### Effective hole mass, volume per atom and band gap of crystals of four elements

Below are 12 crystals of four elements with their effective hole mass, volume per atom and band gap, all computed with r2SCAN+D3(BJ)-ATM using the unnamed plane-wave code.

| crystal | hole mass (mₑ) | volume per atom (Å³) | band gap (eV) |
|---|---|---|---|
| Ga2Tl2Se3S (P3m1) | 0.19 | 27.0 | 0.461 |
| SrCdSn2P4 (I-4) | 0.23 | 27.5 | 0.528 |
| In4TeSeS2 (P3m1) | 0.35 | 29.6 | 0.620 |
| Al2GaIn2As5 (R3m) | 0.15 | 24.7 | 0.680 |
| CaCdSn2P4 (I-4) | 0.33 | 26.9 | 1.165 |
| Al2GaIn2P5 (R3m) | 0.29 | 22.3 | 1.542 |
| Mg2SiGeP4 (I-4) | 0.36 | 21.2 | 1.696 |
| AlGaAg2S4 (I-4) | 0.76 | 21.1 | 2.083 |
| SrCaTi2O6 (Amm2) | 1.23 | 11.7 | 2.489 |
| Mg2Zn2CdS5 (Imm2) | 0.67 | 21.6 | 2.700 |
| La2YAl3O9 (P-3m1) | 0.86 | 10.5 | 3.784 |
| ZrHfGe2O8 (Cm) | 2.85 | 12.6 | 4.579 |

A larger volume per atom generally goes with a smaller band gap here, though not in every case. The tendency fails for In4TeSeS2 compared with Ga2Tl2Se3S. Its volume per atom is larger (29.6 Å³ against 27.0 Å³), but its band gap is larger (0.620 eV against 0.461 eV).

Whether each of these crystals can actually be made is not settled by such calculations, and some are purely hypothetical.